For 20 crystals that contain titanium, the density, volume per atom and density of states near the Fermi level were calculated in VASP at the PBE level and are listed in the table. The column for mean atomic mass is taken from the formula of each crystal rather than calculated.

```
crystal               density (g/cm³)  mean atomic mass (u)  volume per atom (Å³)  DOS within 0.2 eV of the Fermi level (states/eV per atom)
Ti3AlN4 (C2/m)                    5.0                  28.3                  9.34                                                        0.4
Ti4NbN5 (I4/m)                    6.0                  35.4                  9.85                                                        0.4
Ti3WC4 (Pm-3m)                    7.7                  46.9                 10.18                                                        0.3
Hf2Ti3N5 (C2/m)                   9.0                  57.1                 10.54                                                        0.4
ZrHf2TiN4 (Cmmm)                 10.1                  69.0                 11.31                                                        0.4
Y2TiMnO6 (P4/mmm)                 5.5                  37.7                 11.38                                                        0.3
TiV2Si2C5 (R3m)                   3.9                  26.6                 11.42                                                        0.5
TiTaO4 (Cmmm)                     7.1                  48.8                 11.46                                                        0.5
Ti2PN (P4/mmm)                    4.6                  35.2                 12.70                                                        0.6
ScTiBi2O6 (R3)                    7.6                  60.7                 13.27                                                        0.2
ZrTiN2 (R3m)                      5.0                  41.8                 13.74                                                        0.4
HfTiN (Pmn2_1)                    9.5                  80.1                 13.98                                                        0.5
TiCoRuSi6 (I4mm)                  4.7                  41.8                 14.71                                                        0.4
TiVGe2 (Cmmm)                     6.6                  61.0                 15.37                                                        0.7
Ti2V2Si3Sn (Pm)                   5.4                  50.1                 15.51                                                        0.7
CaTiPd4P4 (C2/m)                  6.6                  63.8                 16.12                                                        0.5
Ti5W3 (Im-3m)                    10.1                  98.9                 16.22                                                        1.7
ZrTi3Si2Ge2 (Pmmm)                5.5                  54.5                 16.33                                                        0.6
Ti4AlInP2 (P-6m2)                 4.7                  49.4                 17.60                                                        0.5
Ba2Ti2Te3Se3 (P-6m2)              5.5                  99.0                 29.84                                                        0.4
```

Sorting by mean atomic mass roughly sorts by density too: a higher mean atomic mass mostly goes with a higher density. The tendency does not hold for Ba2Ti2Te3Se3 and Ti3WC4. With a mean atomic mass of 99.0 u against 46.9 u, Ba2Ti2Te3Se3 still has a density of 5.5 g/cm³, which is lower than the 7.7 g/cm³ of Ti3WC4. Ba2Ti2Te3Se3 has the heavier atoms but still the lower density. The reason is its volume per atom of 29.84 Å³, against 10.18 Å³ for Ti3WC4. Density is mass over volume, and here the volume difference dominates.